## Calculated Sommerfeld coefficient, maximum instantaneous d-shell moment and quasiparticle mass enhancement for crystals that contain titanium

PBEsol+DMFT calculations in w2dynamics gave the Sommerfeld coefficient, maximum instantaneous d-shell moment and quasiparticle mass enhancement listed here for 7 crystals that contain titanium. Relaxation of the structures had been done with r2SCAN, ahead of the calculations listed here. DMFT describes the paramagnet at 600 K. The mean atomic mass was not calculated but followed from the formula.

```
crystal           Sommerfeld coefficient γ (mJ/(K²·mol of atoms))  max. instantaneous moment of a d shell (μB)  mass enhancement  mean atomic mass (u)
ZrTi3N4 (Pmmm)                                              1.075                                          1.4              1.18                    36
Ti6NO2 (P-31m)                                              1.983                                          1.6              1.22                    37
TiV3Mn8 (P-4m2)                                             6.806                                          2.0              1.48                    53
TiNbCo4 (Pmma)                                              6.235                                          1.8              1.46                    63
TiSe (WC type)                                              0.504                                          1.6              1.23                    63
TiTaCN (Pmm2)                                               2.064                                          1.5              1.11                    64
Hf2TiN3 (P2_1/m)                                            0.901                                          1.5              1.13                    74
```

Where the maximum instantaneous d-shell moment was larger, the quasiparticle mass enhancement was mostly larger too. TiTaCN and ZrTi3N4 did not fit the tendency. TiTaCN had the larger maximum instantaneous d-shell moment, 1.5 μB against 1.4 μB, and still the smaller quasiparticle mass enhancement, 1.11 against 1.18. Crystals that contain nitrogen, 4 in all, averaged 1.5 μB in maximum instantaneous d-shell moment, against 1.8 μB for the remaining ones.